Ionisation energy, minimum direct gap and electron affinity for a set of films that contain zinc

I calculated ionisation energy, minimum direct gap and electron affinity for 15 films that contain zinc with PBE0@PBE, using GPAW. The results are collected in the table below. All structures used here had first been relaxed with PBE.

```
crystal,crystal structure,film,ionisation energy (eV),minimum direct gap (eV),electron affinity (eV)
Li3Zn2SbO6(010),C2/m,9.2 Å,7.532,4.851,2.7
ZnTe(110),zinc blende,6.6 Å,6.173,3.295,3.0
MgZnO2(11-20),P3m1,8.2 Å,7.610,4.553,3.1
Zn2TeSe(11-20),R3m,8.4 Å,6.401,3.199,3.2
CdZnS2(11-20),R3m,6.0 Å,7.087,3.731,3.4
ZnSiN2(11-20),P3m1,6.1 Å,6.780,3.405,3.4
ZnCd2Te2S(010),Cm,8.8 Å,6.453,3.052,3.4
Zn2SeS(010),Pmc2_1,13.7 Å,6.805,3.381,3.4
ZnCdSe2(11-20),P3m1,6.3 Å,6.885,3.436,3.4
Zn3CdSe2S2(11-20),P3m1,10.0 Å,6.772,3.313,3.5
ZnS(10-10),P6_3mc,11.1 Å,6.297,2.754,3.5
ZnP2O6(001),C2/c,9.5 Å,9.047,5.178,3.9
Mg3Zn2O5(001),Immm,22.7 Å,7.559,3.648,3.9
Zn3Se2O(10-10),–,"10 Å, O at the surface",6.598,2.635,4.0
ZnO(110),zinc blende,8.2 Å,7.874,3.558,4.3
```

As a rule, the ionisation energy is higher where the minimum direct gap is larger, though not in every case. This does not hold for ZnTe(110) and Zn3Se2O(10-10). Although ZnTe(110) has the larger minimum direct gap (3.295 eV against 2.635 eV), its ionisation energy of 6.173 eV is lower than that of Zn3Se2O(10-10), 6.598 eV. I separated the 6 crystals that contain oxygen from the rest. Their mean ionisation energy is 7.703 eV, that of the rest 6.628 eV.